Listed here are 8 crystals that contain barium together with their minimum direct gaps. The calculations used mTASK as implemented in VASP. Geometries come from a prior relaxation with r2SCAN. Unlike the other columns, the mean atomic mass needs no calculation beyond the formula.

```
crystal,structure,minimum direct gap (eV),mean atomic mass (u)
Ba2ZrSnO6,Fm-3m,5.617,58.06
Ba2LaNbO6,C2/m,4.524,60.25
Ba2TiSnO6,P4mm,4.224,53.72
Ba2ZrTiO6,P4mm,3.665,50.97
Ba2TaBiO6,R-3,3.563,76.06
Ba2CdSe2F2,P-4m2,3.542,83.29
Ba3In2O6,I4/mmm,2.859,67.06
Ba2AuAs,Heusler,1.835,136.64
```

On the whole, mean atomic mass runs against minimum direct gap: where the minimum direct gap is larger, the mean atomic mass tends to be lower. Ba2ZrSnO6 and Ba2ZrTiO6 go against this: Ba2ZrSnO6 has the larger minimum direct gap of the two (5.617 eV against 3.665 eV), yet its mean atomic mass is higher, 58.06 u against 50.97 u. Of all entries, Ba2ZrSnO6 has the largest minimum direct gap (5.617 eV) and Ba2AuAs the smallest (1.835 eV).